The table lists the minimum optical phonon frequency, density and maximum zone-centre phonon frequency without LO shift of 9 crystals that contain vanadium, as calculated with PBEsol in VASP.

```
crystal           min. optical phonon at Γ (cm⁻¹)  density (g/cm³)  max. phonon at Γ, no LO shift (cm⁻¹)
Ta5V (Cmmm)                                    82           15.593                                   217
Li7VO6 (R3)                                   177            2.718                                   700
VSi2 (I4/mmm)                                 307            4.735                                   405
VInFe2 (Heusler)                              175            9.035                                   269
VGe2B (P3m1)                                  146            5.838                                   483
VAlCo2 (Heusler)                              229            7.082                                   363
TiVMnFe (P4mm)                                156            7.312                                   391
V2GaC (R-3m)                                  132            6.505                                   731
V2ZnO6 (C2/m)                                  76            4.476                                   913
```

Crystals with a higher density tend to have a lower maximum zone-centre phonon frequency without LO shift. An exception is found in V2GaC and VSi2: although the density of V2GaC is higher (6.505 g/cm³ against 4.735 g/cm³), its maximum zone-centre phonon frequency without LO shift is higher than that of VSi2 (731 cm⁻¹ against 405 cm⁻¹). The density is highest for Ta5V, at 15.593 g/cm³, and lowest for Li7VO6, at 2.718 g/cm³.